Computed ionisation energy and minimum direct gap for films that contain fluorine

Calculated with HSE06@PBE in GPAW, the ionisation energy and minimum direct gap of 18 films that contain fluorine are collected in the table below. All calculations start from structures previously relaxed with r2SCAN.

| crystal | crystal structure | film | ionisation energy (eV) | minimum direct gap (eV) |
|---|---|---|---|---|
| BaCdSbF(100) | P4/nmm | 4.6 Å | 3.83 | 1.17 |
| SrAgSF(100) | P4/nmm | 6.1 Å | 4.40 | 1.63 |
| AgHF2(11-20) | R-3m | 7.4 Å | 7.74 | 3.97 |
| NaMoO3F(010) | P2_1/m | 7.4 Å | 9.35 | 5.15 |
| PbF2(001) | P4_12_12 | 8.0 Å | 7.48 | 5.95 |
| YOF(100) | P4/nmm | 3.8 Å | 6.90 | 6.02 |
| NaBiF4(11-20) | R-3m | 4.0 Å | 7.96 | 6.09 |
| ZnF2(001) | rutile | 4.7 Å | 9.70 | 6.37 |
| LaOF(0001) | R-3m | 20.1 Å | 6.72 | 6.37 |
| RbF(001) | rock salt | 11.5 Å | 7.45 | 6.84 |
| K2NaAlF6(110) | Fm-3m | 11.5 Å | 9.27 | 7.51 |
| LiF(110) | rock salt | 10.1 Å | 8.95 | 8.04 |
| KAsF6(11-20) | R-3 | 7.4 Å | 11.44 | 8.12 |
| Cs2SiF6(110) | Fm-3m | 12.5 Å | 9.53 | 8.47 |
| SrF2(111) | fluorite | 16.6 Å | 9.50 | 8.51 |
| K2SiF6(110) | Fm-3m | 8.6 Å | 10.09 | 8.88 |
| LuF3(11-20) | P-3m1 | 7.7 Å | 10.79 | 9.20 |
| BeF2(0001) | P3_121 | 8.7 Å | 11.55 | 9.46 |

In general, a higher ionisation energy goes with a larger minimum direct gap in this table. The tendency does not hold for NaMoO3F(010) and RbF(001). Of the two, NaMoO3F(010) has the higher ionisation energy (9.35 eV against 7.45 eV), while its minimum direct gap is smaller: 5.15 eV against 6.84 eV. Another exception is AgHF2(11-20) compared with LaOF(0001). Although the ionisation energy of AgHF2(11-20) is higher (7.74 eV versus 6.72 eV), its minimum direct gap (3.97 eV) is smaller than that of LaOF(0001) (6.37 eV).